# Calculated defect formation energy, maximum shift of a host atom and outward shift of the neighbours of point defects in crystals that contain germanium

This table holds calculated defect formation energy, maximum shift of a host atom and outward shift of the neighbours for 10 point defects in crystals that contain germanium. I ran the calculations in SevenNet 0.13.0 at the SevenNet-l3i5 level.

```
crystal	crystal structure	defect	defect formation energy (eV)	max. shift of a host atom (Å)	mean outward shift of neighbours (Å)
GeSe2	–	Se vacancy, sheet, cell of 35 atoms	-0.19	0.32	0.32
SiGe	Cm	Ge-on-Si antisite (next to 3 Ge and 1 Si), cell of 36 atoms	-0.03	0.05	0.05
CoGe	P2_13	Ge vacancy, cell of 31 atoms	0.76	0.18	-0.03
Ni2Pt2SiGe3	Pm	Pt vacancy (next to 4 Ge, 4 Ni and 2 Si), cell of 31 atoms	1.68	0.53	-0.10
LiGe2N3	Cmc2_1	N vacancy (3-fold site), cell of 35 atoms	2.16	0.20	-0.18
Si5Ge2C3	C2	C vacancy (site 1 of 2), cell of 29 atoms	0.50	1.42	-0.20
Si3Ge2C	P3m1	C-on-Si antisite (next to 4 Ge), cell of 24 atoms	1.02	0.49	-0.31
Si3Ge11	Cm	Ge vacancy (site 1 of 11), cell of 41 atoms	2.13	0.40	-0.35
SiGe3	R-3m	Ge vacancy (site 3 of 3), cell of 31 atoms	1.34	0.46	-0.38
K2Ge2Pb2O7	P-3	O vacancy (2-fold site), cell of 25 atoms	3.73	0.53	-0.53
```

The outward shift of the neighbours and the defect formation energy tend to move in opposite directions, with some exceptions. The tendency does not hold for the N vacancy in LiGe2N3 and the Ge vacancy in SiGe3. The outward shift of the neighbours of the N vacancy in LiGe2N3 is larger (−0.18 Å against −0.38 Å), but its defect formation energy (2.16 eV) is higher than that of the Ge vacancy in SiGe3 (1.34 eV). Of the crystals listed, the O vacancy in K2Ge2Pb2O7 has the highest defect formation energy (3.73 eV) and the Se vacancy in GeSe2 the lowest defect formation energy (−0.19 eV).

All defects are treated as neutral. Their energies refer to exchange of atoms with the pure elements.